**Calculated reflectance at 589 nm, density and volume per atom of crystals that contain niobium**

Below are 15 crystals that contain niobium with their reflectance at 589 nm, density and volume per atom. The values come from PBEsol calculations in VASP. Unlike the other columns, the mean atomic mass comes directly from the formula.

| crystal | structure | reflectance at 589 nm (%) | mean atomic mass (u) | density (g/cm³) | volume per atom (Å³) |
|---|---|---|---|---|---|
| NbPt | CsCl type | 69.6 | 143.99 | 14.45 | 16.5 |
| Nb2Ni5Pd5 | Pmmm | 63.8 | 84.28 | 10.58 | 13.2 |
| NbCo2Ag | Pm-3m | 63.8 | 79.66 | 9.80 | 13.5 |
| TaNbRh6 | P4/mmm | 63.2 | 111.41 | 13.02 | 14.2 |
| Nb3Si | Pm-3n | 58.9 | 76.70 | 7.87 | 16.2 |
| Nb5Si3 | P6_3/mcm | 58.3 | 68.60 | 7.16 | 15.9 |
| NbCo2Ag | Heusler | 56.0 | 79.66 | 10.03 | 13.2 |
| Ti3NbAl12 | Im-3m | 49.0 | 35.02 | 3.76 | 15.5 |
| Nb2MoO8 | Cmm2 | 25.0 | 37.25 | 4.46 | 13.9 |
| K2TaNbO6 | R3m | 20.6 | 44.80 | 5.84 | 12.7 |
| NaNbO3 | P4mm | 19.7 | 32.78 | 4.41 | 12.3 |
| NbPbO3 | cubic perovskite | 18.7 | 69.62 | 8.78 | 13.2 |
| TaNbAl2O8 | P2 | 17.0 | 37.98 | 6.28 | 10.0 |
| NbSnPb2O6 | P4/mmm | 12.5 | 72.20 | 8.86 | 13.5 |
| NbTlF8 | Amm2 | 10.1 | 44.93 | 5.43 | 13.7 |

Of all the entries, NbPt has the highest reflectance at 589 nm, at 69.6 %. The lowest is that of NbTlF8, at 10.1 %. Where the mean atomic mass is higher, the reflectance at 589 nm is mostly higher too. Compare NbSnPb2O6 with Ti3NbAl12: the mean atomic mass is 72.20 u and 35.02 u respectively, so NbSnPb2O6 has the higher mean atomic mass, yet its reflectance at 589 nm is lower (12.5 % against 49.0 %).